Gathered in the table are 6 crystals that contain zinc, together with their bulk modulus and volume per atom as calculated with SIESTA using PBE.

| crystal | structure | bulk modulus (GPa) | volume per atom (Å³) |
|---|---|---|---|
| MgZnO2 | P-6m2 | 137 | 11.69 |
| ZnAlPd | half-Heusler | 99 | 17.52 |
| Mg3ZnO4 | Cmmm | 156 | 9.87 |
| MgZnO2 | R3m | 118 | 12.40 |
| Mg3ZnO4 | C2/m | 150 | 9.88 |
| Li2ZnAl | F-43m | 48 | 14.99 |

In most of these crystals a larger volume per atom is matched by a lower bulk modulus, although this holds as a tendency rather than a rule. One pair that goes against it is ZnAlPd and Li2ZnAl. Although ZnAlPd has the larger volume per atom, 17.52 Å³ compared with 14.99 Å³, its bulk modulus of 99 GPa is higher than the 48 GPa of Li2ZnAl. Mg3ZnO4 (Cmmm) has the smallest volume per atom in the table, 9.87 Å³, whereas that of ZnAlPd, 17.52 Å³, is the largest.

The volumes reported here come from PBE, which usually gives values slightly larger than measured and therefore densities that are slightly too low.